# Crystals of space group I4/m: calculated band gap on the k-point mesh, volume per atom and maximum atomic spin moment

The band gap on the k-point mesh, volume per atom and maximum atomic spin moment of 13 crystals of space group I4/m were calculated with PBE+U in VASP, and the results are collected in the following table. Gaps under 0.1 eV are given as zero. The mean atomic mass is fixed by the formula, so it is not among the calculated results.

```
crystal      gap on the k-point mesh (eV)  volume per atom (Å³)  max. spin moment of an atom (μB)  mean atomic mass (u)
GdTl9Te4Se2                           0.5                 34.14                               6.9                166.56
GdTl9Te6                              0.6                 34.44                               6.9                172.64
SrV2CuF11                             0.0                 11.63                               1.3                 30.80
Sr2CrSO6                              1.5                 11.57                               3.7                 35.53
NaEuHf2F11                            3.2                 12.98                               6.7                 49.39
SrLiV2F11                             2.3                 11.26                               1.0                 27.03
EuCu8Si4                              0.0                 15.46                               6.7                 59.44
NaSrV2F11                             2.1                 11.79                               1.0                 28.10
TlNi3O4                               0.6                 13.34                               1.7                 55.56
SrV2TlF11                             1.9                 14.94                               1.1                 40.19
Ni6PbO8                               0.4                 14.08                               1.7                 45.82
RbK2NiF6                              2.4                 17.70                               2.3                 33.63
MnRuPb2O6                             0.0                 12.75                               4.0                 66.64
```

The volume per atom is largest for GdTl9Te6, at 34.44 Å³, and smallest for SrLiV2F11, at 11.26 Å³. Broadly speaking, the crystals with a larger volume per atom are also those with a higher mean atomic mass, though the link is a tendency rather than a rule. A case that runs against it is RbK2NiF6, whose volume per atom of 17.70 Å³ exceeds the 12.75 Å³ of MnRuPb2O6, while its mean atomic mass of 33.63 u is lower than the value for MnRuPb2O6, 66.64 u.